The table lists the electron affinity, band gap and ionisation energy of 11 films that contain potassium. All values were calculated with PBE in GPAW. The structures used here had first been relaxed with PBEsol.

```
crystal           crystal structure    film  electron affinity (eV)  band gap (eV)  ionisation energy (eV)
KMgAs(11-20)                 P6_3mc   8.9 Å                    1.92           0.57                    2.50
K2HfSb2S6(10-10)                P-3  11.7 Å                    2.40           1.53                    3.92
KNaSe(110)             half-Heusler  12.9 Å                    2.10           1.86                    3.96
K2MgH2F2(001)                I4/mmm   6.6 Å                    0.82           3.39                    4.21
KBiS2(110)                   P4/mmm  11.8 Å                    4.12           0.15                    4.26
KTlBr2(11-20)                 P-3m1   4.5 Å                    2.03           3.40                    5.43
RbKCl2(11-20)                  R-3m   4.5 Å                    1.48           4.25                    5.73
KF(001)                   rock salt  21.2 Å                    0.71           5.03                    5.74
KNaF2(11-20)                   R-3m   8.7 Å                    1.05           4.76                    5.80
KCl(001)                  rock salt   6.2 Å                    1.28           4.89                    6.17
K2SiF6(110)                   Fm-3m  11.5 Å                    1.46           6.64                    8.10
```

In most pairs of crystals, the one with the larger electron affinity had the smaller band gap. An example that did not follow was K2SiF6(110) against K2MgH2F2(001). The electron affinity was 1.46 eV for K2SiF6(110) and 0.82 eV for K2MgH2F2(001), yet the band gap of K2SiF6(110) (6.64 eV) was larger than that of K2MgH2F2(001) (3.39 eV).